Listed below are 16 point defects in crystals that contain zinc with their distance to the site's neighbours and change in volume per atom, as computed with PET-OMat-S in UPET.

```
crystal,crystal structure,defect,mean distance to neighbours (Å),change in volume (%)
ZnAl2O4,spinel,"As-doped, cell of 28 atoms",2.132,3.3
MgZn3O4,Pm,25% N,2.007,0.4
ZnCu2SiS4,Pmn2_1,"Cd-doped, cell of 32 atoms",2.548,1.6
ZnCuS2,P3m1,"Ag-doped, +2% biaxial strain in the (0001) plane, cell of 36 atoms",2.485,0.9
ZnGa2O4,spinel,"Ni-doped, cell of 28 atoms",2.000,-0.1
MgZnO2,P3m1,"Ag-doped, +0.8% biaxial strain in the (0001) plane, cell of 36 atoms",2.264,1.2
ZnCu2SiSe4,Pmn2_1,"Cd-doped, cell of 32 atoms",2.675,1.5
ZnCO3,R-3c,"Ga-doped, cell of 40 atoms",2.044,-1.1
MgZn4O5,Cm,"N-doped, cell of 30 atoms",1.958,0.0
LiZn,Fd-3m,"Pb-doped, cell of 32 atoms",2.825,3.2
Zn6TeSeS4,P3m1,"Sb-doped, cell of 48 atoms",2.583,-0.4
Mg2ZnAg,Heusler,"Cu-doped, cell of 32 atoms",2.800,-1.2
Mg3Zn2O5,Immm,"In-doped, cell of 50 atoms",2.201,1.9
ZnCo2S4,spinel,"Se-doped, cell of 28 atoms",2.379,1.1
MgZn2CdO4,Pm,25% N,2.085,0.8
Zn2Ag,P6_3/mmc,4.17% Ga,2.613,0.5
```

As-doped ZnAl2O4 has the largest change in volume per atom in the table, 3.3 %. The smallest value, -1.2 %, belongs to Cu-doped Mg2ZnAg. For these crystals, the distance to the site's neighbours and the change in volume per atom appear unrelated. Pb-doped LiZn and Cu-doped Mg2ZnAg differ little in distance to the site's neighbours, 2.825 Å compared with 2.800 Å, but considerably in change in volume per atom, 3.2 % compared with -1.2 %.